Here we have 12 point defects in crystals that contain magnesium, and for each one the table lists the maximum shift of a host atom, outward shift of the neighbours and gap between filled and empty levels, which we calculated with r2SCAN in the unnamed plane-wave code.

| crystal | crystal structure | defect | max. shift of a host atom (Å) | mean outward shift of neighbours (Å) | gap between filled and empty levels (eV) |
|---|---|---|---|---|---|
| MgZnSn2O6 | R3 | Sn vacancy (site 1 of 2), cell of 39 atoms | 0.30 | 0.219 | 0.00 |
| MgZn3Cd2O6 | Cm | Cd-on-Zn antisite (site 1 of 3), cell of 36 atoms | 0.20 | 0.182 | 0.88 |
| Mg2Zn3S5 | R3m | Mg-on-Zn antisite (site 3 of 3), cell of 30 atoms | 0.08 | 0.079 | 3.10 |
| MgCuO3 | R-3 | Mg vacancy, cell of 39 atoms | 0.19 | 0.050 | 0.00 |
| MgZn4O5 | I-4 | Mg-on-Zn antisite, cell of 40 atoms | 0.02 | -0.011 | 1.80 |
| La4MgS6O | P6_3mc | S vacancy (3-fold site), cell of 23 atoms | 0.15 | -0.016 | 0.57 |
| MgBe2As2 | P-3m1 | Be-on-Mg antisite, cell of 45 atoms | 0.12 | -0.017 | 0.85 |
| Mg5Zn2O7 | C2/m | O vacancy (next to 4 Mg and 2 Zn), cell of 55 atoms | 0.38 | -0.043 | 2.86 |
| Mg2ZnCdO4 | P4/mmm | O vacancy (next to 2 Cd and 4 Mg), cell of 31 atoms | 0.65 | -0.085 | 1.74 |
| Mg2Zn4Te5Se | P3m1 | Te vacancy (site 4 of 5), cell of 35 atoms | 1.14 | -0.087 | 1.42 |
| Mg2TeS | P3m1 | Te vacancy, cell of 35 atoms | 0.88 | -0.158 | 1.84 |
| MgCdS2 | P3m1 | S vacancy (next to 1 Cd and 3 Mg), cell of 35 atoms | 0.85 | -0.207 | 2.30 |

A crystal with a larger outward shift of the neighbours here usually has a smaller maximum shift of a host atom, though it isn't a strict rule. Against the trend, the Sn vacancy in MgZnSn2O6 has a larger outward shift of the neighbours than the Mg-on-Zn antisite in MgZn4O5, 0.219 Å against -0.011 Å, and a maximum shift of a host atom that is larger, 0.30 Å against 0.02 Å.